For 18 crystals of three elements, the table reports the volume per atom and density as calculated with PET-MAD-S 1.6 in UPET. The mean atomic mass does not come from the calculations. It follows from the formula.

\begin{tabular}{lrrrr}
\hline
crystal & structure & mean atomic mass (u) & volume per atom (Å³) & density (g/cm³) \\
\hline
Ga7As6P & R3m & 69 & 22.4 & 5.122 \\
W3MoO12 & I4mm & 52 & 14.0 & 6.229 \\
TaNb6C7 & P-6m2 & 59 & 11.7 & 8.367 \\
Al2AsP & P2\_1/m & 40 & 22.5 & 2.956 \\
Cd5HgO6 & C2/m & 72 & 13.2 & 8.985 \\
ZnHg6S7 & I-4m2 & 107 & 25.1 & 7.063 \\
Rb2BrCl & P4mm & 72 & 32.9 & 3.608 \\
Ti5C2N3 & I4/mmm & 31 & 9.8 & 5.163 \\
Ag3AsSe3 & R3c & 91 & 24.0 & 6.294 \\
SiGe2C & P-4m2 & 46 & 16.3 & 4.708 \\
Cu2AgAu & Pmm2 & 108 & 14.7 & 12.182 \\
Si5GeN8 & Cc & 23 & 10.7 & 3.601 \\
WMo2O9 & P-3m1 & 43 & 13.6 & 5.273 \\
Sc3GaN4 & Pmmm & 33 & 10.9 & 4.971 \\
Si3SnC4 & R3m & 31 & 11.8 & 4.430 \\
Hf2Al4C5 & R-3m & 48 & 11.8 & 6.718 \\
MgZrN2 & Ima2 & 36 & 17.5 & 3.401 \\
InPd2As & Pmn2\_1 & 101 & 17.7 & 9.464 \\
\hline
\end{tabular}

- No crystal here exceeds Cu2AgAu in density (12.182 g/cm³), and none falls below Al2AsP (2.956 g/cm³).
- A higher mean atomic mass generally goes along with a higher density in this table, although the trend is not strict.
- Against the trend, the density of Rb2BrCl is lower than that of WMo2O9, 3.608 g/cm³ against 5.273 g/cm³, although its mean atomic mass is higher, 72 u against 43 u.
- The volume per atom explains why Rb2BrCl is less dense than WMo2O9 despite its heavier atoms. It is 32.9 Å³ for Rb2BrCl and 13.6 Å³ for WMo2O9.
- Another exception appears with Ti5C2N3 and Al2AsP. Although Al2AsP has the higher mean atomic mass, 40 u compared with 31 u for Ti5C2N3, its density of 2.956 g/cm³ is lower than that of Ti5C2N3, which is 5.163 g/cm³.
- The atoms of Al2AsP weigh more on average than those of Ti5C2N3, but they also occupy more space (22.5 Å³ against 9.8 Å³ per atom). This makes Al2AsP the less dense crystal.
- The mean density is 4.284 g/cm³ for the 4 crystals that contain nitrogen and 6.529 g/cm³ for all other entries.